Calculations with revTPSS in VASP 6.6.1 give the band gaps of 10 crystals that contain hafnium, collected in the table below. These values rest on structures that had already been relaxed with a different method, LDA. Mean atomic mass comes straight from the formula rather than from the calculations.

```
crystal     structure  mean atomic mass (u)  band gap (eV)
Hf2Al3Au         R-3m                   106           0.00
ZrHfTa2Si4       Pmm2                    93           0.00
ZrHfSiGe         Pmm2                    93           0.00
HfTiTa2Si4       Pmm2                    88           0.00
HfTiPb2O6      P4/mmm                    74           1.67
HfTiSi2        Pmc2_1                    71           0.00
Hf3SnO8          Pmm2                    65           3.02
Hf2SiN4            Pm                    63           2.31
Hf3TiO8          Pmm2                    59           2.88
Hf3Si3N8           R3                    52           2.85
```

The 3 crystals that contain oxygen have a mean band gap of 2.52 eV, the others one of 0.74 eV. By and large, the larger the band gap, the lower the mean atomic mass. The tendency has exceptions, among them Hf3SnO8 and Hf3Si3N8. Although the band gap of Hf3SnO8 is larger, at 3.02 eV against 2.85 eV, its mean atomic mass is higher: 65 u against 52 u.